## Table of density of states near the Fermi level, surface energy, band gap and mean nearest-neighbour distance: films with (110) faces that contain tellurium

For 8 films with (110) faces that contain tellurium, the density of states near the Fermi level, surface energy, band gap and mean nearest-neighbour distance below were computed with PBEsol using the unnamed plane-wave code.

| crystal | crystal structure | film | DOS within 0.2 eV of the Fermi level (states/eV per atom) | surface energy (J/m²) | band gap (eV) | mean nearest-neighbour distance (Å) |
|---|---|---|---|---|---|---|
| PtSnTe4(110) | Imma | 8.5 Å | 0.284 | 0.3 | 0.000 | 2.6933 |
| In2Te(110) | C2/m | 12.4 Å | 0.361 | 0.4 | 0.000 | 2.9599 |
| ReMoTe2S2(110) | Imm2 | 5.0 Å | 0.461 | 0.6 | 0.000 | 2.4519 |
| ThBaTe4(110) | C2/m | 17.1 Å | 0.292 | 0.7 | 0.000 | 3.0920 |
| InPb4Te5(110) | I4/mmm | 12.8 Å | 0.160 | 0.2 | 0.000 | 3.0392 |
| Sc5GeTe4(110) | I4/m | 12.9 Å | 0.639 | 0.6 | 0.000 | 2.7360 |
| Ti5Te2Se2(110) | C2/m | 13.4 Å | 0.949 | 1.4 | 0.000 | 2.5664 |
| Cr3Te4(110) | C2/m | 7.5 Å | 0.378 | 0.6 | 0.000 | 2.6322 |

Broadly, surface energy and density of states near the Fermi level rise together, so a higher surface energy usually means a higher density of states near the Fermi level. The trend fails for ThBaTe4(110) against ReMoTe2S2(110). With the higher surface energy (0.7 J/m² against 0.6 J/m²), ThBaTe4(110) has the lower density of states near the Fermi level (0.292 states/eV per atom against 0.461 states/eV per atom).